Calculations with PBEsol in Quantum ESPRESSO 7.5 were carried out for 15 crystals of space group Amm2, and the resulting volume per atom, density and formation energy are tabulated below. Unlike the other columns, the mean atomic mass is obtained from the formula alone and was not calculated.

| crystal | volume per atom (Å³) | density (g/cm³) | formation energy (eV/atom) | mean atomic mass (u) |
|---|---|---|---|---|
| ZnAl4Ag2Pd | 15.607 | 6.59 | -0.2194 | 62 |
| Sr3Ca3Au2Hg2 | 30.318 | 6.45 | -0.5662 | 118 |
| Cu2SeSO8 | 11.469 | 4.42 | -0.8546 | 31 |
| Zr2HfAl3Ni3 | 15.451 | 7.38 | -0.6573 | 69 |
| Sr2ZrSnO6 | 13.758 | 5.81 | -2.8260 | 48 |
| CoPd3Ge2 | 14.386 | 10.07 | -0.1386 | 87 |
| KScTi2O6 | 11.654 | 3.93 | -2.9956 | 28 |
| Ti3Co2NiSi3 | 12.623 | 5.91 | -0.8498 | 45 |
| K2NaLiTa4O12 | 12.504 | 6.80 | -2.7235 | 51 |
| K3Ta2NbB2O12 | 13.111 | 4.98 | -2.6730 | 39 |
| Ni2PdPtRu2Si3 | 12.646 | 10.29 | -0.5792 | 78 |
| ZrHf2Pb3O9 | 14.268 | 9.42 | -2.6072 | 81 |
| AlGaIn2Sb3As | 30.035 | 5.30 | -0.1170 | 96 |
| Y3Sc6GaN10 | 12.126 | 5.11 | -1.7573 | 37 |
| Fe3CoCuPd | 11.771 | 9.32 | 0.0509 | 66 |

If the crystals are compared pairwise, the one with the higher density mostly also has the higher mean atomic mass. If K2NaLiTa4O12 is compared with AlGaIn2Sb3As, the tendency is seen to be reversed. The density of K2NaLiTa4O12 (6.80 g/cm³) is higher than that of AlGaIn2Sb3As (5.30 g/cm³), whereas its mean atomic mass (51 u) is lower than that of AlGaIn2Sb3As (96 u).

For AlGaIn2Sb3As, the volume per atom is 30.035 Å³, whereas for K2NaLiTa4O12 it is 12.504 Å³. This difference is large enough that AlGaIn2Sb3As is the less dense crystal, even though its atoms are heavier on average. The table may be divided into the 4 crystals that contain palladium and the others. The mean density is 9.07 g/cm³ in the first group and 5.96 g/cm³ in the second.